FLEUR calculations at the WC level gave the Fermi velocities of the 19 crystals of space group P4/mmm listed here. Crystal structures come from a prior relaxation with PBEsol. Mean atomic masses are taken from the formula and were not calculated.

```
crystal,mean atomic mass (u),mean Fermi velocity (×10⁵ m/s)
TaAu,189.0,6.288
CdPbTe2,143.7,5.342
Ta2CoCu,121.1,3.373
CdPbSe2,119.4,6.618
LaZn2Re,114.0,3.188
TiTaRu2,107.7,3.459
LiPb,107.1,13.388
NbMo3,95.2,7.183
ZnSiSb2,84.2,10.397
Al2CuIr,77.4,7.210
Ga2Cu,67.7,10.821
TaVN2,65.0,4.918
HfTiCN,63.1,6.860
NiCu3,62.3,5.033
NiCu,61.1,2.919
CoRuSi2,54.0,3.928
Al3Rh,46.0,7.286
ZrSiN2,36.8,7.345
TiAl3,32.2,4.033
```

Knowing the mean atomic mass of a crystal in this table says little about its Fermi velocity. The 3 crystals that contain lead have a mean Fermi velocity of 8.449 ×10⁵ m/s, the others one of 5.890 ×10⁵ m/s.